For 7 crystals that contain tellurium, the band gaps were calculated with DD-r2SCANH, using VASP. The results are collected in the following table. The atomic positions and cells had been relaxed with r2SCAN+rVV10 before the present calculations were made. The mean atomic mass listed in the table followed from the formula alone, not from the calculations.

```
crystal           mean atomic mass (u)  band gap (eV)
W3Te2S4 (P1)                     103.9           1.44
WTe2 (R3m)                       146.3           1.36
W3Te4S2 (P1)                     125.1           1.33
W3Te5S (Cm)                      135.7           1.27
MoTe2 (P6_3/mmc)                 117.0           1.12
Pb3Te2Se (P-3m1)                 159.3           1.02
Ge3Te2Se (P3m1)                   92.0           0.65
```

The values of the band gap were scattered without a clear pattern when set against the mean atomic mass. The band gap ranged from 0.65 eV for Ge3Te2Se to 1.44 eV for W3Te2S4.